For 15 crystals of space group R32, the density, band gap and volume per atom were calculated with r2SCAN+rVV10 using the unnamed plane-wave code. The results are collected in the following table. The mean atomic mass listed in the table is not a calculated result. It follows directly from the chemical formula. It should be recorded that these results do not show which of the crystals can actually be prepared. Some are known only from calculation.

```
crystal,density (g/cm³),band gap (eV),mean atomic mass (u),volume per atom (Å³)
AlB2N3,2.525,2.611,15.1,9.934
B6AsN5,2.740,1.910,17.5,10.595
ScB2N3,2.808,0.000,18.1,10.704
Al6AsN5,2.975,1.052,25.6,14.274
BaSr3Si8,3.657,0.000,52.1,23.644
Ga6AsN5,5.125,0.405,46.9,15.210
SrGeO3,5.505,2.104,41.6,12.564
BaGeO3,6.176,1.410,51.6,13.871
CaHfAl2O6,6.308,4.565,36.9,9.701
GeSnO3,6.467,0.550,47.9,12.291
SrHfAl2O6,6.844,4.370,41.6,10.095
BaHfAl2O6,7.217,3.784,46.6,10.717
PbGeO3,8.528,1.432,65.6,12.766
HfAl2PbO6,8.601,2.792,53.6,10.341
Au5Sn,16.915,0.000,183.9,18.055
```

The band gap decreases monotonically in the series CaHfAl2O6 4.565 eV, SrHfAl2O6 4.370 eV, BaHfAl2O6 3.784 eV, in which one element descends through its group. In most cases, a crystal with a larger volume per atom has a smaller band gap.

Comparing BaGeO3 with ScB2N3 gives a counterexample. The volume per atom is larger for BaGeO3 (13.871 Å³ against 10.704 Å³), while the band gap is larger (1.410 eV against 0.000 eV). B6AsN5 and BaHfAl2O6 have nearly the same volume per atom (10.595 Å³ and 10.717 Å³) but clearly different values of the band gap (1.910 eV and 3.784 eV). For the 4 entries that contain hafnium, the band gap averages 3.878 eV. The remaining entries average 1.043 eV.